**Calculated surface energy, work function and band gap of films that contain oxygen**

For 14 films that contain oxygen, the table gives the surface energy, work function and band gap as PBE calculations in CP2K 2026.2 yield them.

| crystal | crystal structure | film | surface energy (J/m²) | work function (eV) | band gap (eV) |
|---|---|---|---|---|---|
| Rb3PtO2(100) | P4_2/mnm | 13.0 Å | 0.398 | 1.9 | 0.000 |
| Hf3WO8(010) | Cmmm | 6.9 Å | 0.758 | 3.2 | 0.000 |
| CaHfTeO2(100) | I4mm | 5.7 Å | 1.172 | 3.4 | 0.000 |
| Mg3SeO2(11-20) | P-3m1 | 9.9 Å | 0.414 | 4.0 | 0.000 |
| LiCoO2(11-20) | R-3m | 5.7 Å | 2.078 | 4.3 | 0.000 |
| RhAgO2(11-20) | R-3m | 7.8 Å | 1.228 | 4.5 | 0.000 |
| HfWO4(010) | Cmmm | 3.5 Å | 1.124 | 4.6 | 0.000 |
| SrRuO3(001) | Pnma | 11.1 Å | 1.070 | 4.6 | 0.000 |
| TaWO4(010) | Cmmm | 14.2 Å | 1.234 | 4.9 | 0.000 |
| RuWO4(100) | Cmmm | 13.6 Å | 1.263 | 5.7 | 0.000 |
| ZrHfO4(100) | Cmmm | 3.4 Å | 2.007 | 5.9 | 0.000 |
| HfSnO4(010) | Cmmm | 3.4 Å | 1.984 | 6.0 | 0.000 |
| TiIrO4(010) | P2_1/c | 4.8 Å | 1.269 | 6.0 | 0.000 |
| GeO2(001) | I4_1/amd | 13.7 Å | 1.756 | 6.9 | 0.000 |

Crystals with a higher surface energy tend to have a larger work function as well. Compare LiCoO2(11-20) with RuWO4(100): the surface energy of LiCoO2(11-20), 2.078 J/m², exceeds that of RuWO4(100), 1.263 J/m², yet the work function of LiCoO2(11-20), 4.3 eV, is smaller than the 5.7 eV of RuWO4(100). At the top of the range in surface energy stands LiCoO2(11-20) with 2.078 J/m². At the bottom stands Rb3PtO2(100) with 0.398 J/m².